### Table of Drude plasma energy and product of resistivity and mean free path for crystals of two elements

Here we look at 13 crystals of two elements. Their Drude plasma energy and product of resistivity and mean free path were calculated with PBE in Quantum ESPRESSO 7.5 and are given in the table.

```json
[
  {"crystal": "Al3Cu (Cmmm)", "Drude plasma energy (eV)": 9.67, "resistivity × mean free path (×10⁻¹⁶ Ω m²)": 6.79},
  {"crystal": "CoIr (P4/mmm)", "Drude plasma energy (eV)": 7.58, "resistivity × mean free path (×10⁻¹⁶ Ω m²)": 4.47},
  {"crystal": "AlFe (CsCl type)", "Drude plasma energy (eV)": 5.70, "resistivity × mean free path (×10⁻¹⁶ Ω m²)": 6.13},
  {"crystal": "NbAu (CsCl type)", "Drude plasma energy (eV)": 4.67, "resistivity × mean free path (×10⁻¹⁶ Ω m²)": 8.87},
  {"crystal": "ZrHg3 (Cu3Au type)", "Drude plasma energy (eV)": 4.61, "resistivity × mean free path (×10⁻¹⁶ Ω m²)": 11.25},
  {"crystal": "BaCd (CsCl type)", "Drude plasma energy (eV)": 4.44, "resistivity × mean free path (×10⁻¹⁶ Ω m²)": 16.26},
  {"crystal": "AlIr (CsCl type)", "Drude plasma energy (eV)": 4.39, "resistivity × mean free path (×10⁻¹⁶ Ω m²)": 22.82},
  {"crystal": "TiOs (CsCl type)", "Drude plasma energy (eV)": 4.37, "resistivity × mean free path (×10⁻¹⁶ Ω m²)": 19.80},
  {"crystal": "TiBe (Imma)", "Drude plasma energy (eV)": 3.79, "resistivity × mean free path (×10⁻¹⁶ Ω m²)": 11.28},
  {"crystal": "ScAl (CsCl type)", "Drude plasma energy (eV)": 3.50, "resistivity × mean free path (×10⁻¹⁶ Ω m²)": 19.96},
  {"crystal": "BaLi2 (P6/mmm)", "Drude plasma energy (eV)": 3.36, "resistivity × mean free path (×10⁻¹⁶ Ω m²)": 21.26},
  {"crystal": "TiGe (rock salt)", "Drude plasma energy (eV)": 2.31, "resistivity × mean free path (×10⁻¹⁶ Ω m²)": 34.68},
  {"crystal": "CsO2 (I4/mmm)", "Drude plasma energy (eV)": 1.67, "resistivity × mean free path (×10⁻¹⁶ Ω m²)": 15.32}
]
```

The largest product of resistivity and mean free path belongs to TiGe (34.68 ×10⁻¹⁶ Ω m²). The smallest product of resistivity and mean free path belongs to CoIr (4.47 ×10⁻¹⁶ Ω m²). As a rule of thumb for this table, the product of resistivity and mean free path is smaller in crystals whose Drude plasma energy is higher.

AlIr and CsO2 go against this. Although AlIr has the higher Drude plasma energy of the two, 4.39 eV against 1.67 eV, its product of resistivity and mean free path is larger, 22.82 ×10⁻¹⁶ Ω m² against 15.32 ×10⁻¹⁶ Ω m². The 3 crystals that contain titanium have a mean product of resistivity and mean free path of 21.92 ×10⁻¹⁶ Ω m², the others one of 13.31 ×10⁻¹⁶ Ω m².